Films with (100) faces that contain oxygen and their calculated electron affinity, band gap and surface energy

For this numerical experiment the electron affinity, band gap and surface energy of 9 films with (100) faces that contain oxygen were calculated with r2SCAN, using the unnamed code, and the results are collected in the following table.

| crystal | crystal structure | film | electron affinity (eV) | band gap (eV) | surface energy (J/m²) |
|---|---|---|---|---|---|
| TiSiO4(100) | Cmmm | 15.7 Å | 6.50 | 1.33 | 0.9 |
| TaVO5(100) | Pmn2_1 | 5.6 Å | 4.75 | 1.91 | 0.6 |
| PbO2(100) | Pbcn | 5.1 Å | 6.78 | 0.92 | 1.2 |
| Li2MgZrO4(100) | I-4m2 | 4.2 Å | 1.16 | 4.38 | 0.9 |
| HfO2(100) | P4_2/nmc | 3.6 Å | 1.96 | 4.48 | 1.1 |
| LiSiNO(100) | Pca2_1 | 10.5 Å | 2.03 | 4.14 | 1.8 |
| BiVO4(100) | I4_1/amd | 7.3 Å | 4.24 | 3.43 | 0.3 |
| V2O5(100) | Pmmn | 7.1 Å | 5.69 | 2.33 | 0.5 |
| Zn2GaNO2(100) | Cmc2_1 | 14.4 Å | 3.99 | 1.76 | 1.0 |

Comparing the surface energy with the electron affinity, we find no consistent pattern in these data. The mean surface energy amounts to 0.5 J/m² among the 3 crystals that contain vanadium and to 1.1 J/m² among the remaining ones.